# Distance to the site's neighbours and change in volume per atom of point defects in crystals that contain selenium

Listed below are 10 point defects in crystals that contain selenium together with their distance to the site's neighbours and change in volume per atom. The values come from PBE+D3(BJ) calculations performed in GPAW 26.7.0.

\begin{tabular}{lrrrr}
\hline
crystal & crystal structure & defect & mean distance to neighbours (Å) & change in volume (\%) \\
\hline
InSe & P6\_3/mmc & 6.25\% Pb & 2.8538 & 1.7 \\
ZrSnSe2S2 & P2/m & 25\% Cl, +3\% biaxial strain in the (100) plane & 2.7828 & 2.2 \\
GaInSe2 & R3m & Cd-doped, cell of 28 atoms & 2.6826 & 0.4 \\
Ga2SeS & P3m1 & Br-doped, cell of 48 atoms & 2.6683 & 0.9 \\
NbWTe2Se2 & P3m1 & Mo-doped, cell of 24 atoms & 2.6365 & -0.1 \\
HfSnSe4 & P-3m1 & V-doped, cell of 24 atoms & 2.5360 & -3.1 \\
WSeS & P-3m1 & As-doped, cell of 24 atoms & 2.5293 & 0.0 \\
NbMoSe3S & P3m1 & 25\% Ta & 2.5217 & 0.1 \\
NbWSe2S2 & Pmm2 & 25\% Cl & 2.4767 & -1.5 \\
GaSe & P6\_3mc & 4.17\% Fe & 2.4052 & -0.6 \\
\hline
\end{tabular}

Of all entries, InSe with 6.25% Pb shows the largest distance to the site's neighbours (2.8538 Å). At the other end stands GaSe with 4.17% Fe, with 2.4052 Å. In general, the change in volume per atom rises with the distance to the site's neighbours, though not in every case. One departure concerns Mo-doped NbWTe2Se2 and NbMoSe3S with 25% Ta. The distance to the site's neighbours is 2.6365 Å for Mo-doped NbWTe2Se2 and 2.5217 Å for NbMoSe3S with 25% Ta, while the change in volume per atom is -0.1 % and 0.1 % respectively, so the change in volume per atom of Mo-doped NbWTe2Se2 is smaller despite the larger distance to the site's neighbours. Likewise, V-doped HfSnSe4 has a larger distance to the site's neighbours than GaSe with 4.17% Fe (2.5360 Å and 2.4052 Å, respectively), but a smaller change in volume per atom (-3.1 % and -0.6 %). With distances to the site's neighbours of 2.5360 Å and 2.5293 Å, V-doped HfSnSe4 and As-doped WSeS are nearly alike in this respect, but their changes in volume per atom, -3.1 % and 0.0 %, are clearly apart.